The following values of the density of states near the Fermi level and maximum atomic spin moment refer to 11 films with (110) faces and were obtained from LDA calculations performed with VASP. The crystal structures had been relaxed with PBEsol before these calculations were performed.

\begin{tabular}{lrrrr}
\hline
crystal & crystal structure & film & DOS within 0.2 eV of the Fermi level (states/eV per atom) & max. spin moment of an atom (μB) \\
\hline
CoNiPd2(110) & Pmmm & 8.5 Å & 1.476 & 1.92 \\
Al2CoRu(110) & P4/mmm & 4.1 Å & 1.411 & 0.76 \\
Fe2Ni(110) & Cmme & 5.8 Å & 1.367 & 2.72 \\
CoWSi(110) & – & 8 Å, W at the surface & 1.219 & 0.00 \\
TiFe2Sn(110) & Heusler & 6.3 Å & 1.180 & 1.14 \\
CrCo2Si(110) & Heusler & 7.9 Å & 1.166 & 2.41 \\
FeRh(110) & CsCl type & 6.3 Å & 1.142 & 3.10 \\
FeNi2(110) & I4/mmm & 8.7 Å & 1.110 & 2.88 \\
VFe(110) & CsCl type & 6.0 Å & 1.058 & 0.04 \\
AlCoCu(110) & half-Heusler & 3.9 Å & 0.984 & 0.58 \\
CoSi(110) & CsCl type & 9.7 Å & 0.769 & 0.35 \\
\hline
\end{tabular}

The values of the density of states near the Fermi level and of the maximum atomic spin moment appear largely unrelated in the present selection. The density of states near the Fermi level hardly distinguishes TiFe2Sn(110) (1.180 states/eV per atom) from CrCo2Si(110) (1.166 states/eV per atom), whereas the maximum atomic spin moment does, being 1.14 μB for the former and 2.41 μB for the latter.